Crystals with the rock-salt structure: lattice parameter a and minimum direct gap

The lattice parameter a and minimum direct gap in this table come from PBE+D4 calculations in CP2K 2026.2 and cover 11 crystals with the rock-salt structure.

```
crystal   a (Å)  minimum direct gap (eV)
NaBr     5.9556                    4.125
AgBr     5.7422                    2.588
AgCl     5.5420                    3.010
NaCl     5.6675                    4.976
SrO      5.1982                    3.520
KBr      6.6111                    4.374
AlN      4.0288                    5.817
BaO      5.5621                    2.023
KCl      6.3095                    5.137
RbBr     6.9467                    4.222
LiH      3.9904                    3.138
```

I see no clear relation between minimum direct gap and lattice parameter a in this table. Of the entries, 4 contain bromine. Their mean lattice parameter a is 6.3139 Å, while the other crystals come to 5.1855 Å.